# Crystals that contain indium: maximum zone-centre phonon frequency without LO shift, minimum optical phonon frequency and volume per atom

Let us work through a set of 14 crystals that contain indium. Their maximum zone-centre phonon frequency without LO shift, minimum optical phonon frequency and volume per atom were calculated with VASP at the PBE level and are listed below. The mean atomic mass listed here follows from the formula and does not depend on the calculations.

| crystal | structure | max. phonon at Γ, no LO shift (cm⁻¹) | mean atomic mass (u) | min. optical phonon at Γ (cm⁻¹) | volume per atom (Å³) |
|---|---|---|---|---|---|
| Al2InN3 | P3m1 | 764.0 | 35 | 107 | 12.4 |
| BaNaIn3P4 | P-43m | 347.0 | 70 | 59 | 29.9 |
| InAgO | half-Heusler | 109.5 | 80 | 94 | 17.3 |
| InS | I4/mcm | 320.8 | 73 | -40 | 26.4 |
| Al3InP4 | P-43m | 412.5 | 40 | 97 | 22.1 |
| Ti2InAgO6 | I-42m | 765.3 | 41 | -181 | 11.4 |
| BeInP | P4/nmm | 544.4 | 52 | 33 | 18.2 |
| GaInO3 | P6_3/mmc | 624.1 | 47 | 81 | 12.0 |
| InBi | wurtzite | 137.7 | 162 | 18 | 40.2 |
| In4NiAg | I422 | 181.0 | 104 | 52 | 21.1 |
| In3Ag | P4/mmm | 109.7 | 113 | 17 | 24.3 |
| Sc3InN | Pm-3m | 461.2 | 53 | 149 | 17.9 |
| Al2Ga2InSb5 | Imm2 | 307.0 | 92 | 39 | 31.3 |
| Lu2GaInO6 | P-6m2 | 659.5 | 63 | -56 | 13.1 |

In most rows, the volume per atom is smaller when the maximum zone-centre phonon frequency without LO shift is higher. This is a tendency rather than a strict rule. A departure from this is found for BaNaIn3P4 and InAgO. Although the maximum zone-centre phonon frequency without LO shift of BaNaIn3P4 is higher (347.0 cm⁻¹ versus 109.5 cm⁻¹), its volume per atom is larger (29.9 Å³ versus 17.3 Å³). Reading down the volume per atom column, InBi has the largest value at 40.2 Å³, and Ti2InAgO6 has the smallest at 11.4 Å³. If we pick out the 4 crystals that contain oxygen, their mean volume per atom is 13.4 Å³, compared with 24.4 Å³ for the remaining ones. Before going on, check the phonon frequencies for negative values. A negative value here means the frequency is imaginary, and that in turn means the structure is not stable in this form. Whether every crystal here can actually be made is not something these calculations show. Some of them are known only on paper.